Computed maximum gap near the Fermi level and maximum atomic spin moment for point defects in crystals that contain oxygen

Listed below are 12 point defects in crystals that contain oxygen together with their maximum gap near the Fermi level and maximum atomic spin moment. These values were obtained from calculations with r2SCAN performed in GPAW 26.7.0. The crystal structures had been relaxed beforehand with PBE.

```
crystal,crystal structure,defect,max. gap near the Fermi level (eV),max. spin moment of an atom (μB)
SiGe2PbO8,C2,12.5% N,1.9,0.4
Si2GeO6,C2,"Bi-doped, cell of 36 atoms",3.3,0.1
Mg2As2O7,C2/m,14.3% P,2.0,0.3
Zn4SiSnO8,F-43m,"Zn vacancy, cell of 27 atoms",1.8,0.1
SiO2,P3_221,16.7% Al,5.6,0.2
CdSnO3,R-3,"Sn vacancy, cell of 29 atoms",0.6,0.5
LaScNb2O8,I-4,"Cu interstitial, cell of 25 atoms",1.6,0.5
Zn2SiO4,I-42d,"Zn vacancy, cell of 27 atoms",3.3,0.2
ScNbPb2O6,Amm2,16.7% N,1.7,0.3
Ga2CoO4,spinel,"Li interstitial, cell of 29 atoms",0.3,2.5
Li2ZrWO6,R3,16.7% N,1.6,0.3
ZrHfTi2O8,Cmm2,"Ti vacancy (site 1 of 2), cell of 23 atoms",2.2,0.4
```

Of the crystals in the table, SiO2 with 16.7% Al had the largest maximum gap near the Fermi level, at 5.6 eV, and the Li interstitial in Ga2CoO4 the smallest, at 0.3 eV. Crystals with a larger maximum atomic spin moment generally had a smaller maximum gap near the Fermi level. An exception to this tendency was the Ti vacancy in ZrHfTi2O8: its maximum atomic spin moment was larger than that of the Zn vacancy in Zn4SiSnO8 (0.4 μB against 0.1 μB), yet its maximum gap near the Fermi level was larger (2.2 eV against 1.8 eV). For the rest of the table the mean maximum gap near the Fermi level was 1.4 eV, whereas for the 5 crystals that contain silicon it was 3.2 eV.